Crystals that contain oxygen: band gap, volume per atom and density

Using SIESTA, the band gap, volume per atom and density were calculated at the PBE level for 11 crystals that contain oxygen, and the values are summarised in the following table. Mean atomic masses were computed from the chemical formulae and do not depend on the calculations.

\begin{tabular}{lrrrrr}
\hline
crystal & structure & band gap (eV) & mean atomic mass (u) & volume per atom (Å³) & density (g/cm³) \\
\hline
Ti2ZnNiO6 & R3 & 1.3 & 32 & 10.418 & 5.034 \\
Mn2ZnO4 & I4\_1/amd & 0.8 & 34 & 11.171 & 5.081 \\
Na2MoSnO6 & R-3 & 1.9 & 36 & 12.251 & 4.834 \\
LaYSc2O6 & I-42m & 3.3 & 41 & 13.007 & 5.282 \\
RbScRu2O6 & I-42m & 0.0 & 43 & 11.954 & 5.953 \\
HfVO4 & P2\_1/c & 0.0 & 49 & 11.358 & 7.150 \\
ReMoO5 & Cc & 0.0 & 52 & 11.797 & 7.282 \\
Ba2SrNb3O9 & P-3m1 & 0.0 & 52 & 13.825 & 6.286 \\
BaSrTa2O6 & Amm2 & 0.0 & 68 & 13.688 & 8.283 \\
PbZrO3 & Amm2 & 2.6 & 69 & 15.035 & 7.652 \\
RuPbO3 & cubic perovskite & 0.0 & 71 & 12.776 & 9.261 \\
\hline
\end{tabular}

Of the crystals considered, RuPbO3 has the highest density, at 9.261 g/cm³, whereas Na2MoSnO6, at 4.834 g/cm³, has the lowest. Broadly speaking, the mean atomic mass follows the density: where one is higher, the other is usually higher.

The comparison of Ti2ZnNiO6 with Na2MoSnO6 runs counter to this trend. Although Ti2ZnNiO6 has the higher density of the two (5.034 g/cm³ against 4.834 g/cm³), its mean atomic mass is lower (32 u against 36 u). Although its atoms are heavier, Na2MoSnO6 is the less dense of the two because they take up more room, 12.251 Å³ per atom against 10.418 Å³ for Ti2ZnNiO6.